## Table of lattice parameter a, density of states near the Fermi level and density for crystals of space group Pm-3n that contain tungsten

For 10 crystals of space group Pm-3n that contain tungsten I give here the lattice parameter a, density of states near the Fermi level and density. The values come from my own calculations with PBEsol, run in VASP. The mean atomic mass in the table is not a result of the calculations. It follows directly from the formula.

```
crystal	a (Å)	DOS within 0.2 eV of the Fermi level (states/eV per atom)	mean atomic mass (u)	density (g/cm³)
AlW3	4.958	0.4	144.6	15.77
W3Si	4.904	0.4	144.9	16.32
GaW3	4.952	0.4	155.3	16.99
W3Mo	5.027	0.3	161.9	16.92
TcW3	4.983	0.9	162.1	17.43
RuW3	4.963	1.0	163.1	17.73
TaW3	5.088	0.7	183.1	18.47
W	5.036	0.3	183.8	19.12
ReW3	4.997	0.8	184.4	19.64
PtW3	4.990	0.9	186.7	19.96
```

I see a general tendency for the mean atomic mass to be higher in crystals whose lattice parameter a is larger. TaW3 has a larger lattice parameter a than PtW3 (5.088 Å against 4.990 Å), yet its mean atomic mass is lower: 183.1 u against 186.7 u. I find the largest lattice parameter a for TaW3 and the smallest for W3Si, at 5.088 Å and 4.904 Å respectively.